## Computed volume per atom and density of selected crystals that contain selenium

For 10 crystals that contain selenium, the volume per atom and density were calculated with SevenNet-l3i5, using SevenNet 0.13.0, and are listed in the table. Whether every crystal here can be made is beyond what these calculations show. Some of them exist only on paper.

| crystal | structure | volume per atom (Å³) | density (g/cm³) |
|---|---|---|---|
| MoTeSeO9 | Amm2 | 13.57 | 4.55 |
| AgSbTeSe | I-4m2 | 26.42 | 6.85 |
| Al2BiSe4 | P4/nnc | 28.68 | 4.79 |
| KFeSe2 | C2/c | 27.73 | 3.79 |
| GaInSe2 | I222 | 26.68 | 5.33 |
| Ba2TiSnSe6 | P4/mmm | 28.83 | 5.27 |
| V2CuAuSe4 | P-6m2 | 19.72 | 7.14 |
| Cd5Se4S | Immm | 23.18 | 6.52 |
| TaVSe5 | I4mm | 39.68 | 3.75 |
| TlBiSeS | C2/m | 29.16 | 7.47 |

Among these crystals, TlBiSeS has the highest density (7.47 g/cm³) and TaVSe5 the lowest (3.75 g/cm³). No clear trend links the volume per atom to the density in the data shown. Density is the mean atomic mass divided by the volume per atom. With mass in u and volume in Å³, multiplying by 1.6605 gives the density in g/cm³. The crystals Ba2TiSnSe6 and TlBiSeS have nearly the same volume per atom (28.83 Å³ and 29.16 Å³), but clearly different values of the density: 5.27 g/cm³ and 7.47 g/cm³.